Calculated volume per atom and density for crystals of space group P6/mmm

Calculations with PBE in the unnamed plane-wave code supplied the volume per atom and density for the 7 crystals of space group P6/mmm listed here. The mean atomic mass in the table is not a result of the calculations. It follows directly from the chemical formula.

| crystal | volume per atom (Å³) | density (g/cm³) | mean atomic mass (u) |
|---|---|---|---|
| Hf4C3 | 16.21 | 10.98 | 107 |
| Be3CdF2 | 12.50 | 3.93 | 30 |
| ScAl4 | 20.73 | 2.45 | 31 |
| CuMo2 | 14.99 | 9.43 | 85 |
| AlCo | 14.47 | 4.93 | 43 |
| HfGa2As2 | 28.35 | 5.48 | 94 |
| PdPt2 | 16.73 | 16.43 | 166 |

The density ranges from 2.45 g/cm³ for ScAl4 to 16.43 g/cm³ for PdPt2. Crystals with a higher mean atomic mass tend, on the whole, to have a higher density as well. The trend fails for ScAl4 against Be3CdF2: ScAl4 leads in mean atomic mass (31 u against 30 u), but its density is lower (2.45 g/cm³ against 3.93 g/cm³). Density is the mean atomic mass divided by the volume per atom. For ScAl4 the volume per atom is 20.73 Å³, while for Be3CdF2 it is 12.50 Å³, and this difference more than offsets the heavier atoms of ScAl4, making it the less dense crystal.